# Calculated mean nearest-neighbour distance and surface energy for films with (100) faces

Below are 19 films with (100) faces. For each, the mean nearest-neighbour distance and surface energy are given. The values come from MACE-MPA-0 calculations in MACE 0.3.16.

```
crystal,crystal structure,film,mean nearest-neighbour distance (Å),surface energy (J/m²)
BSbO4(100),I-4,7.2 Å,1.5194,1.1
LuNi2B2C(100),I4/mmm,8.7 Å,1.8336,2.1
GeO2(100),Pbcn,6.6 Å,1.8463,1.4
NbFeO4(100),Cmmm,13.0 Å,1.9279,1.1
TaVN2(100),Imm2,5.8 Å,1.9720,1.9
FeW2B2(100),Immm,9.5 Å,2.0683,4.0
CeO2(100),I4_1/amd,4.2 Å,2.1519,0.6
CrCoSi2(100),P2_1,13.7 Å,2.2847,2.4
CoNi2Si6(100),Immm,7.6 Å,2.3105,1.3
Al2AsP(100),Pmn2_1,5.9 Å,2.3521,0.7
LiCoAs(100),P4/nmm,3.8 Å,2.3828,1.2
TaVP2(100),Imm2,8.0 Å,2.3893,2.3
VAl3(100),I4/mmm,7.5 Å,2.6178,1.7
Ga5Sb4As(100),I-4,14.3 Å,2.6204,0.6
Nb2As3P(100),C2/m,4.6 Å,2.6431,0.9
SrSnP(100),P4/nmm,6.5 Å,2.6440,0.7
TaWGe4(100),Cmmm,9.4 Å,2.6763,1.3
PtIr(100),C2/m,13.5 Å,2.6831,2.0
ScAu2(100),I4/mmm,5.3 Å,2.8460,1.4
```

Al2AsP(100) and TaVP2(100) have nearly the same mean nearest-neighbour distance: 2.3521 Å and 2.3893 Å. Their surface energy differs clearly: 0.7 J/m² and 2.3 J/m². In this table the mean nearest-neighbour distance and the surface energy show no clear relation. Split the table. The 3 crystals that contain boron average 2.4 J/m² in surface energy. The others average 1.3 J/m².